# Calculated band gap and ionisation energy for films with (100) faces that contain oxygen

Listed here are 6 films with (100) faces that contain oxygen together with their band gap and ionisation energy. The values come from r2SCAN calculations run in GPAW. Structural relaxation was done beforehand, with LDA.

| crystal | crystal structure | film | band gap (eV) | ionisation energy (eV) |
|---|---|---|---|---|
| HfO2(100) | – | 9 Å, Hf at the surface | 3.776 | 5.23 |
| AlGa3O6(100) | – | 12 Å, Al at the surface | 3.512 | 7.02 |
| ZrTiO4(100) | I-4m2 | 7.7 Å | 3.500 | 7.02 |
| Ga2O3(100) | – | 12 Å, Ga at the surface | 3.112 | 7.34 |
| Ga3InO6(100) | – | 12 Å, In at the surface | 2.886 | 6.85 |
| Hf3Sn2O10(100) | – | 9 Å, Sn at the surface | 0.964 | 5.59 |

The highest ionisation energy in the table belongs to Ga2O3(100), at 7.34 eV, and the lowest to HfO2(100), at 5.23 eV. In this table, the band gap and the ionisation energy show no clear relation to each other. Taking only the 3 crystals that contain gallium, the ionisation energy averages 7.07 eV. The remaining crystals average 5.95 eV.